We list below the density, mean nearest-neighbour distance and minimum direct gap of 9 crystals that contain tin. None of these numbers is measured: all come from r2SCAN0 calculations run in the unnamed code.

```
crystal           density (g/cm³)  mean nearest-neighbour distance (Å)  minimum direct gap (eV)
ZnAu2SnSe3S (Cm)            7.069                                 2.43                     1.38
ZnCuAgSnS4 (I-4)            4.710                                 2.36                     2.18
GeSn4Te5 (R-3m)             6.383                                 3.12                     0.76
SnO2 (rutile)               7.082                                 2.04                     4.38
HfSnO4 (I4_1md)             8.233                                 2.05                     5.47
ZnCu2SnSe3S (Cm)            5.427                                 2.37                     1.75
TiSnO4 (I4_1md)             5.805                                 1.96                     4.62
Cs2Sn2O3 (R-3m)             5.081                                 2.37                     2.48
ZnAg2SnSe3S (Cm)            5.490                                 2.45                     1.76
```

In this table, the minimum direct gap and the density show no clear relation to each other. The density ranges from 4.710 g/cm³ for ZnCuAgSnS4 up to 8.233 g/cm³ for HfSnO4.